**Crystals of space group P6_3/mcm: calculated formation energy and mean nearest-neighbour distance**

The formation energy and mean nearest-neighbour distance of 15 crystals of space group P6_3/mcm have been calculated with PBE, using the unnamed code. The results are collected in the following table.

```
crystal	formation energy (eV/atom)	mean nearest-neighbour distance (Å)
La5Sb3	-1.006	3.26
Ca6GaN5	-0.783	2.24
Y5Si3H	-0.743	2.81
Ti5Ge3	-0.699	2.60
La5Sn3	-0.695	3.31
Hf5Ge3	-0.669	2.75
Y5Si3C	-0.659	2.77
Zr5AuSn3	-0.599	2.92
Sr6GaN5	-0.578	2.37
Y5Si3B	-0.570	2.82
Zr5CuSn3	-0.548	2.85
Ba6GaN5	-0.435	2.48
La5In3	-0.363	3.36
Mo5Ge3	-0.012	2.56
W5Ge3	0.306	2.58
```

The largest mean nearest-neighbour distance in the table is found for La5In3 (3.36 Å), the smallest for Ca6GaN5 (2.24 Å). No consistent trend of the mean nearest-neighbour distance with the formation energy could be identified in the table. The mean nearest-neighbour distance is seen to rise at every step of the series Ca6GaN5 2.24 Å, Sr6GaN5 2.37 Å, Ba6GaN5 2.48 Å, in which a single element is replaced by the next one down its group. The formation energy of Ti5Ge3, −0.699 eV/atom, is close to that of La5Sn3, −0.695 eV/atom. The mean nearest-neighbour distance, however, is 2.60 Å for Ti5Ge3 and 3.31 Å for La5Sn3.